For 16 crystals of space group P1, the table reports formation energy, volume per atom and effective electron mass as obtained from calculations with r2SCAN. These calculations were carried out in the unnamed code.

```
crystal         formation energy (eV/atom)  volume per atom (Å³)  electron mass (mₑ)
Y2Ga9InN12                          −0.689                 12.73                0.17
Y5In3O12                            −3.066                 13.33                0.42
AlGa5Sb2As4                         −0.384                 24.70                0.06
MgZnCd6Hg2Se10                      −0.732                 28.04                0.08
ScAlGa2O6                           −2.766                 10.78                0.37
TiSiSnO6                            −2.568                 14.59                1.21
Zn4Cd8Te4SeS7                       −0.720                 26.56                0.14
Zn3Cd8HgSe10S2                      −0.740                 26.70                0.10
ScGa2InO6                           −2.352                 12.00                0.32
GaInAg2TeSe3                        −0.485                 27.85                0.08
ScInSiGeO7                          −2.634                 12.23                0.46
SiGeSnO6                            −2.074                 14.35                0.48
ZnCd4HgSe5S                         −0.694                 27.26                0.09
Li2AlInSeS3                         −1.280                 22.09                0.37
TaSbO5                              −2.227                 13.67                0.53
Al5GaIn2Sb4As4                      −0.187                 28.02                0.25
```

Where the formation energy is higher, the effective electron mass is usually smaller. Al5GaIn2Sb4As4 runs against this tendency when compared with MgZnCd6Hg2Se10. Its formation energy is higher, with −0.187 eV/atom as opposed to −0.732 eV/atom. Its effective electron mass, however, is larger, with 0.25 mₑ as opposed to 0.08 mₑ. A further exception is TaSbO5, which has a higher formation energy than ScAlGa2O6 (−2.227 eV/atom against −2.766 eV/atom). Its effective electron mass, however, is larger, at 0.53 mₑ against 0.37 mₑ. Al5GaIn2Sb4As4 shows the highest formation energy in the table, with −0.187 eV/atom. Y5In3O12 lies at the other end, with −3.066 eV/atom.